### Computed lattice parameter a and density of crystals of the ReO3 type

Here are lattice parameter a and density for 11 crystals of the ReO3 type. The calculations used PBEsol and were carried out in Quantum ESPRESSO.

| crystal | a (Å) | density (g/cm³) |
|---|---|---|
| WO3 | 3.81 | 6.97 |
| CoBr3 | 4.87 | 4.31 |
| ReO3 | 3.75 | 7.36 |
| CoF3 | 3.76 | 3.61 |
| BiH3 | 4.16 | 4.90 |
| InF3 | 4.13 | 4.06 |
| BH3 | 2.80 | 1.05 |
| CoCl3 | 4.56 | 2.90 |
| TiF3 | 3.90 | 2.94 |
| FeF3 | 3.86 | 3.25 |
| Cu3As | 4.51 | 4.81 |

No clear trend links density and lattice parameter a in these data. In CoF3 3.61 g/cm³, CoCl3 2.90 g/cm³, CoBr3 4.31 g/cm³, one element goes down its group of the periodic table. The density rises and falls along the series. The density ranges from 1.05 g/cm³ for BH3 to 7.36 g/cm³ for ReO3.